## Calculated band gap, formation energy and effective electron mass for crystals that contain zinc

This table covers 8 crystals that contain zinc. Its columns hold the band gap, formation energy and effective electron mass, which we obtain from r2SCAN calculations in the unnamed plane-wave code.

\begin{tabular}{lrrr}
\hline
crystal & band gap (eV) & formation energy (eV/atom) & electron mass (mₑ) \\
\hline
ZnCd3Hg2Te6 (P3m1) & 0.500 & -0.425 & 0.049 \\
Zn2Cd3Se2S3 (R3m) & 1.214 & -0.818 & 0.140 \\
MgZn4O5 (Imm2) & 1.561 & -1.869 & 0.235 \\
Zn2NiO3 (P-3m1) & 1.618 & -1.397 & 0.254 \\
ZnAl4As4Se (R3m) & 1.839 & -0.672 & 0.341 \\
Mg4ZnO5 (I4/m) & 4.106 & -2.687 & 0.350 \\
HfZn2SiO6 (R3) & 4.180 & -2.570 & 0.375 \\
ZnMoN2 (P6\_3/mmc) & 0.479 & -0.415 & 0.529 \\
\hline
\end{tabular}

The formation energy and the band gap mostly move in opposite directions in this table. Compare ZnAl4As4Se and MgZn4O5. The formation energy of ZnAl4As4Se is higher, -0.672 eV/atom against -1.869 eV/atom, but its band gap is larger: 1.839 eV against 1.561 eV. On average, the band gap is 2.866 eV for the 4 crystals that contain oxygen and 1.008 eV for the others. The band gap ranges from 0.479 eV for ZnMoN2 to 4.180 eV for HfZn2SiO6.